# Basal-plane Drude plasma energy and product of resistivity and mean free path for a set of crystals of space group P6_3/mmc

Here we look at 9 crystals of space group P6_3/mmc. Their basal-plane Drude plasma energy and product of resistivity and mean free path were calculated in the unnamed plane-wave code with PBEsol, and the table below shows the results. The column with the mean atomic mass is derived from the formula and does not come from the calculations.

| crystal | basal-plane Drude plasma energy (eV) | mean atomic mass (u) | resistivity × mean free path (×10⁻¹⁶ Ω m²) |
|---|---|---|---|
| LaGaAu | 3.55 | 135.2 | 13.503 |
| Hf2S | 3.10 | 129.7 | 21.552 |
| YGaAu | 4.29 | 118.5 | 13.022 |
| YZnSn | 3.83 | 91.0 | 16.828 |
| SrPdAs | 5.58 | 89.7 | 15.057 |
| Zr2S | 2.53 | 71.5 | 25.650 |
| IrB2 | 4.98 | 71.3 | 8.369 |
| CdCuP | 4.86 | 69.0 | 15.960 |
| Ti2S | 2.06 | 42.6 | 24.855 |

On the whole, the basal-plane Drude plasma energy falls as the product of resistivity and mean free path rises: where the product of resistivity and mean free path is larger, the basal-plane Drude plasma energy is usually lower. Not every pair follows the trend. Compare SrPdAs and YGaAu: the product of resistivity and mean free path is 15.057 ×10⁻¹⁶ Ω m² for SrPdAs and 13.022 ×10⁻¹⁶ Ω m² for YGaAu, while the basal-plane Drude plasma energy is 5.58 eV and 4.29 eV, so here the basal-plane Drude plasma energy is higher for the crystal whose product of resistivity and mean free path is larger. Compare also CdCuP with LaGaAu. Although CdCuP has the larger product of resistivity and mean free path, 15.960 ×10⁻¹⁶ Ω m² as opposed to 13.503 ×10⁻¹⁶ Ω m², the basal-plane Drude plasma energy of CdCuP is higher: 4.86 eV against 3.55 eV for LaGaAu.